This table lists the net spin moment per atom and mean nearest-neighbour distance of 13 crystals of space group P6/mmm that contain tin, calculated with PBEsol in VASP.

| crystal | net moment per atom (μB) | mean nearest-neighbour distance (Å) |
|---|---|---|
| LaGdRu6Sn4 | 0.5 | 2.7476 |
| LaYRu6Sn4 | 0.1 | 2.7452 |
| YRu3Sn2 | 0.1 | 2.7348 |
| LuMn6Sn6 | 1.0 | 2.7159 |
| MgMn6Sn6 | 1.0 | 2.7075 |
| HfMn6Sn6 | 1.0 | 2.6985 |
| FePdSn2 | 0.5 | 2.6684 |
| NbFe6Sn6 | 1.0 | 2.6675 |
| CoRuSn2 | 0.2 | 2.6248 |
| FeNiSn2 | 0.4 | 2.6090 |
| MnCoSn2 | 0.5 | 2.5979 |
| FeCoSn2 | 0.4 | 2.5813 |
| Mn3Ge2Sn | 0.9 | 2.4937 |

Of the crystals listed, LaGdRu6Sn4 has the largest mean nearest-neighbour distance (2.7476 Å) and Mn3Ge2Sn the smallest (2.4937 Å). The values of the mean nearest-neighbour distance and of the net spin moment per atom appear unrelated across these crystals. LaGdRu6Sn4 and LaYRu6Sn4 differ little in the mean nearest-neighbour distance, at 2.7476 Å and 2.7452 Å, but their net spin moment per atom, 0.5 μB and 0.1 μB, is distinctly different.